Crystals that contain lead: density and mean nearest-neighbour distance

For 17 crystals that contain lead, the density and mean nearest-neighbour distance were calculated with PBE, using the unnamed code, and are given below. Unlike the other columns, the mean atomic mass followed directly from the chemical formula.

\begin{tabular}{lrrr}
\hline
crystal & density (g/cm³) & mean atomic mass (u) & mean nearest-neighbour distance (Å) \\
\hline
YPt2PbP (P4/nmm) & 11.49 & 143 & 2.68 \\
GaHg2PtPb2 (R-3m) & 11.34 & 180 & 2.92 \\
HfSnPb2O6 (Pmm2) & 9.27 & 81 & 2.15 \\
La2Pb (P6\_3/mmc) & 8.05 & 162 & 3.38 \\
ScNb2AlPb4O12 (Amm2) & 7.93 & 64 & 2.04 \\
PbTiO3 (Amm2) & 7.70 & 61 & 1.98 \\
Pb4Te2SeS (Pmmm) & 7.69 & 149 & 3.16 \\
SnPb4Te2Se3 (R3m) & 7.54 & 144 & 3.12 \\
Pb2TeS (P4/mmm) & 7.53 & 144 & 3.16 \\
SrNb2PbO6 (P4/mmm) & 7.09 & 58 & 2.20 \\
SrTi2PbO6 (P4/mmm) & 6.55 & 49 & 2.13 \\
Si2PbN4 (Cc) & 6.26 & 46 & 1.79 \\
BePbS2 (I4/mcm) & 5.94 & 70 & 2.40 \\
Cd2PbSe2S (I-4m2) & 5.43 & 104 & 2.69 \\
Na2InPb (P6\_3/mmc) & 4.85 & 92 & 3.21 \\
Na8Mg3InPb4 (P-6m2) & 4.14 & 75 & 3.19 \\
GePbCl4 (Pmn2\_1) & 3.57 & 70 & 2.64 \\
\hline
\end{tabular}

Crystals with a larger mean nearest-neighbour distance mostly had a higher mean atomic mass as well. Na2InPb and GaHg2PtPb2 went against this. With a mean nearest-neighbour distance of 3.21 Å, Na2InPb exceeded GaHg2PtPb2, at 2.92 Å, yet the mean atomic mass of Na2InPb was 92 u and thus lower than the 180 u of GaHg2PtPb2. Similar mean nearest-neighbour distances did not mean similar mean atomic masses. Pb4Te2SeS and Na8Mg3InPb4 had mean nearest-neighbour distances of 3.16 Å and 3.19 Å but mean atomic masses of 149 u and 75 u. The calculated mean nearest-neighbour distance was largest for La2Pb (3.38 Å) and smallest for Si2PbN4 (1.79 Å).